For 14 crystals of space group R-3c, we calculated the formation energy, mean nearest-neighbour distance and minimum direct gap with r2SCAN, using VASP 6.6.1, and the results are collected in the table below.

| crystal | formation energy (eV/atom) | mean nearest-neighbour distance (Å) | minimum direct gap (eV) |
|---|---|---|---|
| CdCS3 | -0.089 | 1.9043 | 1.67 |
| Sr3As2 | -1.314 | 3.0822 | 1.28 |
| LiBiO3 | -1.337 | 1.9501 | 1.10 |
| Rb6Br4O | -1.837 | 3.0065 | 1.99 |
| Cs6Br4O | -1.877 | 3.1742 | 2.27 |
| Sc2Se3 | -1.934 | 2.6839 | 1.56 |
| Mg4PdO6 | -2.109 | 2.0042 | 2.49 |
| MgCO3 | -2.250 | 1.4503 | 6.31 |
| TaAgO3 | -2.255 | 2.0815 | 2.32 |
| SrTiO3 | -3.498 | 2.1003 | 2.33 |
| SrZrO3 | -3.638 | 2.1838 | 4.31 |
| LaLuO3 | -3.789 | 2.2261 | 4.42 |
| YScO3 | -3.805 | 2.1057 | 4.40 |
| Y2O3 | -3.891 | 2.2360 | 5.17 |

- The formation energy ranges from -3.891 eV/atom for Y2O3 up to -0.089 eV/atom for CdCS3.
- Crystals with a larger minimum direct gap tend to have a lower formation energy.
- An exception is MgCO3: its minimum direct gap is larger than that of SrZrO3 (6.31 eV against 4.31 eV), yet its formation energy is higher (-2.250 eV/atom against -3.638 eV/atom).